**Calculated substitution energy, distance to the site's neighbours and change in volume per atom of chlorine-doped crystals that contain sulfur**

Here we collect the substitution energy, distance to the site's neighbours and change in volume per atom of 12 chlorine-doped crystals that contain sulfur. The values come from calculations with rVV10, run in the unnamed code.

```
crystal      crystal structure                      defect  substitution energy (eV)  mean distance to neighbours (Å)  change in volume (%)
Cd2SeS                  P4/nmm  Cl-doped, cell of 32 atoms                     -1.11                           2.9236                  1.09
NbS2                  P6_3/mmc  Cl-doped, cell of 24 atoms                     -0.80                           2.6198                  0.63
Mo4Te5S3                    Cm  Cl-doped, cell of 24 atoms                      0.76                           2.5657                  0.51
WMo3Te4S4                 P3m1  Cl-doped, cell of 48 atoms                      0.72                           2.5861                  0.50
TaS2                  P6_3/mmc  Cl-doped, cell of 24 atoms                     -0.66                           2.6250                  0.39
Zr3PtTe4S4                  Pm  Cl-doped, cell of 24 atoms                     -0.45                           2.9127                  0.37
Zr2Hf3Se7S3               P3m1  Cl-doped, cell of 45 atoms                      0.02                           2.7554                  0.05
Sn2SeS                  Pmn2_1  Cl-doped, cell of 32 atoms                     -0.09                           2.9614                 -0.04
W3MoS8                   P-6m2  Cl-doped, cell of 36 atoms                      1.43                           2.5623                 -0.07
PdS2                      Pbca  Cl-doped, cell of 24 atoms                      0.43                           2.5874                 -0.41
MoSeS                    P-6m2  Cl-doped, cell of 24 atoms                      0.32                           2.5261                 -1.18
Hf2TeSeS2                 P3m1  Cl-doped, cell of 24 atoms                     -1.42                           2.6827                 -1.67
```

The distance to the site's neighbours ranges from 2.5261 Å for Cl-doped MoSeS to 2.9614 Å for Cl-doped Sn2SeS. There is an inverse trend between the distance to the site's neighbours and the substitution energy. Crystals with a larger distance to the site's neighbours mostly show a lower substitution energy. An exception is Cl-doped Sn2SeS. Its distance to the site's neighbours of 2.9614 Å is larger than the 2.6827 Å of Cl-doped Hf2TeSeS2. Its substitution energy of -0.09 eV is higher than the -1.42 eV of Cl-doped Hf2TeSeS2. A mean distance to the site's neighbours of 2.5600 Å holds for the 4 crystals that contain molybdenum. The other crystals have a mean distance to the site's neighbours of 2.7585 Å. Defects here are neutral. Their energies refer to the pure elements as the source and sink of atoms.